# Lattice parameters a for crystals of the NiAs type that contain phosphorus

For 7 crystals of the NiAs type that contain phosphorus, the lattice parameters a were calculated with r2SCAN in VASP 6.6.1. The values are given below. The mean atomic mass requires no calculation beyond the formula.

```
crystal  a (Å)  mean atomic mass (u)
InP      3.860                    73
LaP      4.221                    85
CrP      3.077                    41
MnP      3.463                    43
FeP      3.291                    43
GaP      3.593                    50
BP       3.060                    21
```

The largest lattice parameter a in the table is found for LaP (4.221 Å), the smallest for BP (3.060 Å). A tendency is seen for the mean atomic mass to be higher in crystals whose lattice parameter a is larger.